**Calculated maximum atomic spin moment and maximum gap near the Fermi level of point defects in crystals that contain silicon**

The table lists maximum atomic spin moment and maximum gap near the Fermi level for 7 point defects in crystals that contain silicon, calculated with PBEsol in Quantum ESPRESSO. The calculations used structures previously relaxed with PBE.

```
crystal,crystal structure,defect,max. spin moment of an atom (μB),max. gap near the Fermi level (eV)
Si2GeO6,C2,12.5% Al,0.15,4.1
SiO2,P4_12_12,"Si vacancy, cell of 23 atoms",0.73,4.0
Si3N4,I-43d,"Si vacancy, cell of 27 atoms",0.42,3.2
HfSiO4,I4_1/amd,25% Nb,0.53,3.2
SiGeO4,C222_1,6.25% N,0.55,2.7
Sc2Si2O7,C2/m,"Sb-doped, cell of 33 atoms",0.17,2.0
HfSiC2,R3m,"Hf vacancy, cell of 27 atoms",0.40,0.3
```

No clear relation between maximum gap near the Fermi level and maximum atomic spin moment is seen in this table.